We calculated the density, band gap and volume per atom of 12 crystals that contain selenium with r2SCAN+D3(BJ), using the unnamed plane-wave code. The results are shown in the table below. The mean atomic mass is not a result of the calculations. It follows directly from the chemical formula.

```
crystal,structure,density (g/cm³),band gap (eV),volume per atom (Å³),mean atomic mass (u)
ScSbTe2Se,R3m,5.694,1.13,29.215,100.2
GaIn3Se2S2,Pm,4.951,1.05,26.673,79.5
Al3InSe4,P1,4.016,1.67,26.442,64.0
ScPSe2S2,C2,3.396,1.27,24.283,49.7
Pt3Te4Se2,Cm,9.853,0.00,23.473,139.3
NbSnSeS3,Cm,4.641,0.00,23.063,64.5
PtSn2Se2S4,C2/m,5.812,0.78,22.814,79.9
AlGa2Ag3Se3S3,Cm,5.134,0.00,22.186,68.6
Pt2Te2SeS,P3m1,9.660,0.00,21.670,126.1
Mo2Se3S,P3m1,6.448,0.84,19.781,76.8
WMoSe2S2,P3m1,7.261,0.96,19.127,83.6
Li3AlGa2Se3S3,Cm,4.170,1.20,17.266,43.4
```

In this table, a higher density mostly comes with a smaller band gap. We should read this as a tendency, since not every pair of crystals follows it. WMoSe2S2 does not follow this pattern. Its density of 7.261 g/cm³ is higher than the 4.641 g/cm³ of NbSnSeS3, yet its band gap, 0.96 eV, is larger than that of NbSnSeS3 (0.00 eV). Likewise, Mo2Se3S and AlGa2Ag3Se3S3 do not fit the tendency. The density of Mo2Se3S (6.448 g/cm³) is higher than that of AlGa2Ag3Se3S3 (5.134 g/cm³), while the band gap of Mo2Se3S (0.84 eV) is larger than the band gap of AlGa2Ag3Se3S3 (0.00 eV). We can split the table into two groups. The 3 crystals that contain platinum have an average band gap of 0.26 eV, and the other crystals average 0.90 eV.